Results for crystals that contain gallium: effective hole mass, effective electron mass and mean nearest-neighbour distance

Values of effective hole mass, effective electron mass and mean nearest-neighbour distance for 8 crystals that contain gallium are given below. They were calculated with the unnamed code at the HISS+SOC level. The mean atomic mass is not a calculated result. It follows from the formula.

```
crystal,structure,hole mass (mₑ),electron mass (mₑ),mean atomic mass (u),mean nearest-neighbour distance (Å)
Ga5As4P,Imm2,0.17,0.090,68,2.4060
Al5GaIn2Sb4As4,P1,0.21,0.299,76,2.5275
Al5Ga2InSb4As4,P1,0.21,0.277,73,2.5198
Al3Ga2InP6,P3m1,0.41,0.313,43,2.3746
LiGaSe2,I-42d,0.45,0.260,59,2.4344
Li2Ga2Se3S,C2,0.49,0.280,53,2.3609
LiGaSeS,I2_12_12_1,0.54,0.305,47,2.3477
Li2Ga2SeS3,C2,0.57,0.331,41,2.3224
```

In most cases, the crystal with the larger mean nearest-neighbour distance has the smaller effective hole mass. The tendency does not hold for Al5GaIn2Sb4As4 and Ga5As4P. Here Al5GaIn2Sb4As4 has the larger mean nearest-neighbour distance, 2.5275 Å against 2.4060 Å, but a larger effective hole mass, 0.21 mₑ against 0.17 mₑ.

Averaged over the 3 crystals that contain arsenic, the effective hole mass is 0.20 mₑ. Over the remaining crystals it is 0.49 mₑ. Of all crystals listed, Li2Ga2SeS3 has the largest effective hole mass (0.57 mₑ) and Ga5As4P the smallest (0.17 mₑ).